### Calculated effective electron mass, lattice parameter b and minimum direct gap of crystals of space group P2/m that contain nitrogen

We report the effective electron mass, lattice parameter b and minimum direct gap of 18 crystals of space group P2/m that contain nitrogen, calculated at the r2SCAN level with VASP 6.6.1.

| crystal | electron mass (mₑ) | b (Å) | minimum direct gap (eV) |
|---|---|---|---|
| YScIn2N4 | 0.3 | 3.346 | 2.515 |
| LuScIn2N4 | 0.3 | 3.317 | 2.441 |
| ScAl2GaN4 | 0.3 | 2.988 | 2.282 |
| Sc2AlInN4 | 0.5 | 3.169 | 1.895 |
| Sc2AlIn3N6 | 0.2 | 3.207 | 1.668 |
| Y2Sc2AlInN6 | 0.4 | 3.296 | 1.301 |
| Y2ScInN4 | 0.3 | 3.366 | 1.211 |
| YSc2InN4 | 0.3 | 3.297 | 1.210 |
| Ga5InN6 | 0.2 | 3.041 | 1.151 |
| YScAl2N4 | 0.4 | 3.123 | 1.096 |
| Y5InN6 | 0.3 | 3.443 | 1.079 |
| Y3Sc2InN6 | 0.3 | 3.362 | 0.978 |
| Sc5InN6 | 0.3 | 3.213 | 0.917 |
| Y6ScInN8 | 0.3 | 3.416 | 0.906 |
| Y3Sc2GaN6 | 0.3 | 3.300 | 0.807 |
| Y6ScBN8 | 0.2 | 3.282 | 0.735 |
| YSc4GaN6 | 0.3 | 3.209 | 0.715 |
| YSc4BN6 | 0.3 | 3.082 | 0.641 |

Among these crystals, Y5InN6 has the largest lattice parameter b (3.443 Å) and ScAl2GaN4 the smallest (2.988 Å). The lattice parameter b does not follow the effective electron mass in any obvious way here. On average, the lattice parameter b is 3.135 Å for the 4 crystals that contain gallium and 3.280 Å for the others.